# Table of lattice parameter a and minimum direct gap for crystals of space group P-4m2 that contain antimony

The following 6 crystals of space group P-4m2 that contain antimony are shown with lattice parameter a and minimum direct gap. The calculations used revTPSS and were run in VASP 6.6.1.

```
crystal  a (Å)  minimum direct gap (eV)
GaAlSb2   4.36                      0.6
B2SbAs    3.54                      0.7
InAlSb2   4.50                      0.7
Al2SbAs   4.20                      0.8
Ga2SbP    4.09                      0.2
Al2SbP    4.11                      0.6
```

The lattice parameter a ranges from 3.54 Å for B2SbAs to 4.50 Å for InAlSb2. The lattice parameter a and the minimum direct gap show no clear relation here.